## Volumes per atom for crystals that contain arsenic

We calculated the volumes per atom of 16 crystals that contain arsenic. The method was SevenNet-0, and the program was SevenNet. The results are in the table. No calculation was needed for the mean atomic mass. The formula fixed it.

| crystal | volume per atom (Å³) | mean atomic mass (u) |
|---|---|---|
| AlIn2Sb2As (Imm2) | 31.75 | 95.84 |
| In3BiAsP (Imm2) | 31.66 | 109.89 |
| GaInSbAs (Pmn2_1) | 29.53 | 95.31 |
| GaIn4As5 (Imm2) | 28.42 | 90.36 |
| In2AsP (Pmm2) | 27.86 | 83.88 |
| Al2InAs2P (I-4m2) | 24.32 | 58.27 |
| LuSbAs (C2) | 24.26 | 123.88 |
| Lu2VAsS8 (I-4m2) | 24.03 | 61.02 |
| ZnGeAs2 (P-4m2) | 23.55 | 71.96 |
| Al2Ga2As3P (Cm) | 22.90 | 56.14 |
| Al2AsP (Cm) | 22.09 | 39.96 |
| Ga4AsP3 (R3m) | 21.50 | 55.84 |
| SrCu2As2 (I4/mmm) | 19.36 | 72.91 |
| InB3As4 (P-43m) | 16.86 | 55.87 |
| LiCoAs (P4/nmm) | 14.40 | 46.93 |
| ZrNi4As2 (P4_2/mnm) | 13.47 | 67.98 |

We saw a tendency in the table. Where the mean atomic mass was higher, the volume per atom was mostly larger too. The tendency failed for ZrNi4As2 and Al2AsP. ZrNi4As2 had a higher mean atomic mass (67.98 u against 39.96 u). But its volume per atom of 13.47 Å³ was smaller than the 22.09 Å³ of Al2AsP. Another case went against the trend. We compared SrCu2As2 with Al2InAs2P. The mean atomic mass was higher for SrCu2As2 (72.91 u against 58.27 u). The volume per atom of SrCu2As2 was smaller than that of Al2InAs2P, though (19.36 Å³ against 24.32 Å³). Among the crystals that contain indium, 7 in all, the volume per atom averaged 27.20 Å³. The remaining crystals averaged 20.62 Å³.